Values of mean nearest-neighbour distance, electron affinity and surface energy for films with (001) faces

The mean nearest-neighbour distance, electron affinity and surface energy shown here for 6 films with (001) faces come from LDA calculations run in the unnamed plane-wave code.

| crystal | crystal structure | film | mean nearest-neighbour distance (Å) | electron affinity (eV) | surface energy (J/m²) |
|---|---|---|---|---|---|
| Ga2O3(001) | C2/m | 16.8 Å | 1.8332 | 5.800 | 1.5 |
| SiO2(001) | rutile | 6.7 Å | 1.6911 | 4.479 | 3.3 |
| TiO2(001) | rutile | 5.8 Å | 1.7782 | 4.349 | 1.4 |
| ZnBi(001) | Pbca | 8.2 Å | 2.5781 | 4.242 | 0.3 |
| CaMoO4(001) | I4_1/a | 5.5 Å | 1.8456 | 3.933 | 0.6 |
| LaYO3(001) | C2/m | 11.4 Å | 2.2459 | 1.780 | 0.9 |

Crystals with a higher surface energy tend to have a smaller mean nearest-neighbour distance. Ga2O3(001) doesn't follow this tendency: its surface energy is higher than that of TiO2(001) (1.5 J/m² against 1.4 J/m²), yet its mean nearest-neighbour distance is larger (1.8332 Å against 1.7782 Å). At 3.3 J/m², the surface energy of SiO2(001) is the highest surface energy here. The lowest surface energy is that of ZnBi(001), at 0.3 J/m².